# Crystals of space group R-3m and their computed formation energy and elastic constant C12

For 12 crystals of space group R-3m, we calculated formation energy and elastic constant C12 with SevenNet-l3i5 as implemented in SevenNet, and the results are collected below.

| crystal | formation energy (eV/atom) | C12 (GPa) |
|---|---|---|
| InCu2N | 0.55 | 93 |
| Co6HgSn | 0.24 | 167 |
| Ge3Sn3N8 | 0.16 | 108 |
| Cd2AuPtGe2 | -0.23 | 62 |
| Li4Zn2SnPb | -0.24 | 24 |
| AlGa4N5 | -0.24 | 143 |
| Mn2Ni4AuSi | -0.24 | 122 |
| Al4CuRu | -0.31 | 76 |
| ZnPbS2 | -0.47 | 80 |
| Mg3ZnSi4N8 | -0.79 | 174 |
| Zr4GeO10 | -2.81 | 168 |
| ScAgF4 | -2.94 | 73 |

Sorting the table by formation energy does not bring the elastic constant C12 into any clear order. The formation energy runs from -2.94 eV/atom for ScAgF4 up to 0.55 eV/atom for InCu2N.